# Computed minimum direct gap, mean nearest-neighbour distance and density, crystals of three elements

This table holds the minimum direct gap, mean nearest-neighbour distance and density of 9 crystals of three elements, calculated with LDA in GPAW.

| crystal | structure | minimum direct gap (eV) | mean nearest-neighbour distance (Å) | density (g/cm³) |
|---|---|---|---|---|
| Al3AsP2 | Imm2 | 1.44 | 2.366 | 2.896 |
| Al3InP4 | I-42m | 1.57 | 2.371 | 3.148 |
| Li3NbO4 | I-43m | 4.12 | 1.952 | 4.147 |
| AlIn2P3 | I-4m2 | 1.31 | 2.440 | 4.208 |
| KSnAs | P6_3mc | 0.46 | 2.861 | 4.378 |
| Al2CdSe4 | I-4 | 2.03 | 2.418 | 4.705 |
| LiCoO2 | R-3m | 1.01 | 1.937 | 5.262 |
| InTlS2 | R-3m | 0.93 | 2.737 | 7.058 |
| Mo2Te3Se | P3m1 | 0.96 | 2.627 | 8.017 |

As a rule in this table, a larger mean nearest-neighbour distance goes together with a smaller minimum direct gap. An exception is Al2CdSe4: its mean nearest-neighbour distance is larger than that of LiCoO2 (2.418 Å against 1.937 Å), yet its minimum direct gap is larger (2.03 eV against 1.01 eV).